A table of maximum atomic spin moment and density of states near the Fermi level for point defects in crystals that contain tungsten

For 7 point defects in crystals that contain tungsten, the maximum atomic spin moment and density of states near the Fermi level were computed with PBE. The program used was VASP. The table summarises the results. These calculations start from crystal structures that had been relaxed with PBEsol.

```
crystal   crystal structure                             defect  max. spin moment of an atom (μB)  DOS within 0.4 eV of the Fermi level (states/eV per atom)
Ti3Al8W                Amm2         Mn-doped, cell of 36 atoms                             2.701                                                      0.529
CrW4N5                 Amm2                              20% O                             2.609                                                      0.514
Nb2W2CN3                 Pm         Mn-doped, cell of 24 atoms                             2.438                                                      0.192
TiWN                   P3m1         Mn-doped, cell of 27 atoms                             1.970                                                      0.469
NbCrWN3                P3m1                             25% Sb                             1.929                                                      0.483
NbCo4W                F-43m          V-doped, cell of 24 atoms                             0.695                                                      1.595
CoWSi4               P4/mmm  Co interstitial, cell of 25 atoms                             0.449                                                      0.351
```

The density of states near the Fermi level does not follow the maximum atomic spin moment in any clear way here. Of the crystals in the table, Mn-doped Ti3Al8W has the largest maximum atomic spin moment, 2.701 μB, and the Co interstitial in CoWSi4 has the smallest, 0.449 μB.